## Crystals that contain oxygen compared by volume per atom and band gap

For 8 crystals that contain oxygen, we calculated the volume per atom and band gap with optB88-vdW, using SIESTA. The results are collected in the table that follows. Only the mean atomic mass does not come from the calculations, since it is determined by the formula.

| crystal | volume per atom (Å³) | band gap (eV) | mean atomic mass (u) |
|---|---|---|---|
| VMoO5 (I4mm) | 16.63 | 0.00 | 32.41 |
| Sr3ZrTiRuO9 (P3m1) | 12.93 | 0.00 | 43.13 |
| IrO2 (fluorite) | 10.10 | 0.00 | 74.74 |
| Sr2NbAlO6 (P4/mmm) | 12.28 | 0.33 | 39.11 |
| BaSrHfPbO6 (F-43m) | 15.26 | 1.90 | 70.66 |
| HfTiO4 (I-4m2) | 12.91 | 2.17 | 48.39 |
| HfPbO3 (P4mm) | 14.48 | 2.37 | 86.74 |
| LuHfAlO5 (Amm2) | 13.37 | 3.51 | 57.55 |

Knowing the band gap of a crystal here tells us little about its volume per atom. No crystal here exceeds VMoO5 in volume per atom, which reaches 16.63 Å³, and none falls below IrO2, at 10.10 Å³.